We calculated the minimum direct gap and volume per atom of 9 crystals that contain arsenic with PBE. The calculations used VASP. The table gives the results. Unlike the other columns, the mean atomic mass needs no calculation. The formula gives it.

| crystal | structure | mean atomic mass (u) | minimum direct gap (eV) | volume per atom (Å³) |
|---|---|---|---|---|
| Ca2Li2AsP | Pmm2 | 33.32 | 0.392 | 20.864 |
| Al4SbAsP2 | P-42m | 45.82 | 0.579 | 23.652 |
| MgGeAsN | P3m1 | 46.47 | 0.906 | 18.587 |
| BaCaLuAsO6 | F-43m | 52.33 | 3.070 | 13.155 |
| GaCuAsCl | Cc | 60.91 | 0.433 | 24.288 |
| Al3InAs4 | Pm | 61.93 | 0.998 | 24.900 |
| Ga3AlAs4 | Pmm2 | 66.98 | 0.527 | 23.699 |
| Al5Sb4As | I-4 | 69.69 | 1.279 | 28.775 |
| CsLaAl2As2 | Pm | 79.27 | 0.396 | 35.114 |

Volume per atom and mean atomic mass mostly rise together. A larger volume per atom usually comes with a higher mean atomic mass. Ca2Li2AsP and BaCaLuAsO6 go against this trend. The volume per atom of Ca2Li2AsP is larger (20.864 Å³ against 13.155 Å³). Yet its mean atomic mass is lower: 33.32 u against 52.33 u. Al4SbAsP2 and Ga3AlAs4 have nearly the same volume per atom, 23.652 Å³ and 23.699 Å³. Their mean atomic masses differ clearly: 45.82 u and 66.98 u. The volume per atom is largest for CsLaAl2As2, at 35.114 Å³, and smallest for BaCaLuAsO6, at 13.155 Å³.